The table below lists 12 sheets that contain bismuth with their band gap and ionisation energy, all calculated with PBE0@PBE in GPAW. We took structures that had already been relaxed with PBE.

```
crystal        band gap (eV)  ionisation energy (eV)
BiAsTe2Se                1.5                     5.6
Bi2Sb2Te2SeS3            1.4                     5.9
Bi3SbTe6                 1.8                     5.9
Bi2Sb4Te3Se6             1.7                     6.1
GaBiTe2Se                2.3                     6.2
Bi2As4Te3Se6             1.7                     6.2
BiSb3Se6                 1.7                     6.2
BiSb3Te2Se4              1.9                     6.3
Bi3SbTe2Se4              2.0                     6.4
Bi2TeSe2                 2.2                     6.7
Bi4Se3S3                 2.1                     6.9
BiI3                     4.0                     7.5
```

The ionisation energy and the band gap mostly move together here. A crystal with a higher ionisation energy usually also has a larger band gap. The trend does not hold for Bi3SbTe2Se4 and GaBiTe2Se. The ionisation energy is 6.4 eV for Bi3SbTe2Se4 and 6.2 eV for GaBiTe2Se, while the band gap is 2.0 eV for Bi3SbTe2Se4, which is smaller than the 2.3 eV of GaBiTe2Se. If we take only the 9 crystals that contain tellurium, the mean ionisation energy is 6.1 eV. For the rest it is 6.9 eV. Looking at the ionisation energy, BiI3 comes out on top with 7.5 eV, and BiAsTe2Se comes last with 5.6 eV.